### Calculated longitudinal speed of sound, density and elastic constant C11 of crystals of four elements

The table lists 15 crystals of four elements with their longitudinal speed of sound, density and elastic constant C11. All values come from MACE-MPA-0 calculations run in MACE.

| crystal | structure | longitudinal speed of sound (km/s) | density (g/cm³) | C11 (GPa) |
|---|---|---|---|---|
| Al2GaInS6 | P-3m1 | 6.04 | 3.55 | 126 |
| MnFeNiPt | P4/mmm | 5.20 | 11.42 | 260 |
| ScGa3In2N6 | P31m | 5.65 | 5.80 | 181 |
| Sc2AlInN4 | P-4m2 | 6.79 | 4.33 | 246 |
| RbGaSiO4 | P6_3 | 5.45 | 3.62 | 98 |
| Sr3HfTi2O9 | P-3m1 | 7.18 | 5.85 | 303 |
| MgSn2PbO6 | R3 | 4.93 | 7.03 | 227 |
| TiTaNbIr9 | P4mm | 5.72 | 18.95 | 582 |
| LaMgPO | R-3m | 5.94 | 4.45 | 138 |
| Ni4Ag2Au3Sn3 | P-3m1 | 3.37 | 11.80 | 178 |
| NaZr2BiO6 | Fm-3m | 6.45 | 5.88 | 307 |
| ScAlAsN | P3m1 | 5.43 | 3.66 | 135 |
| V2CoNiSi2 | P-4m2 | 7.07 | 5.58 | 282 |
| Ca8MgCdSe10 | P3m1 | 4.20 | 3.30 | 55 |
| Sc2ZnGeO6 | P-6m2 | 6.43 | 4.59 | 210 |

In the table, TiTaNbIr9 has the highest elastic constant C11. That value is 582 GPa. At the other end sits Ca8MgCdSe10, with 55 GPa. Now compare the density with the elastic constant C11. Crystals whose density is higher mostly have a higher elastic constant C11 too. This is a tendency, not a strict rule.

Not every pair follows this. For Ni4Ag2Au3Sn3, the density is 11.80 g/cm³, above the 5.58 g/cm³ of V2CoNiSi2. But the elastic constant C11 of Ni4Ag2Au3Sn3 is 178 GPa, which is lower than the 282 GPa of V2CoNiSi2. The same thing happens with ScGa3In2N6 and Sc2AlInN4. ScGa3In2N6 has a density of 5.80 g/cm³, and Sc2AlInN4 has 4.33 g/cm³. That gives ScGa3In2N6 the higher density. But in elastic constant C11 it is 181 GPa against 246 GPa, so ScGa3In2N6's elastic constant C11 is lower.